The table lists the formation energy and lattice parameter a of 7 crystals of space group P-6m2 that contain chlorine, which we calculate with MS2 in GPAW.

\begin{tabular}{lrr}
\hline
crystal & formation energy (eV/atom) & a (Å) \\
\hline
K3BrCl2 & -2.00 & 4.3868 \\
Na3BrCl2 & -1.83 & 3.9481 \\
Li3BrCl2 & -1.80 & 3.6367 \\
LaBe2N2Cl & -0.85 & 3.1877 \\
LuBe2N2Cl & -1.09 & 3.0601 \\
Be2InN2Cl & -0.39 & 3.0329 \\
Be2GaN2Cl & -0.49 & 2.9257 \\
\hline
\end{tabular}

The lattice parameter a ranges from 2.9257 Å for Be2GaN2Cl to 4.3868 Å for K3BrCl2. We see formation energy and lattice parameter a move in opposite directions in most rows: a crystal with a higher formation energy usually has a smaller lattice parameter a. LaBe2N2Cl and LuBe2N2Cl go against this tendency. The formation energy of LaBe2N2Cl is higher (-0.85 eV/atom against -1.09 eV/atom), yet its lattice parameter a is larger (3.1877 Å against 3.0601 Å).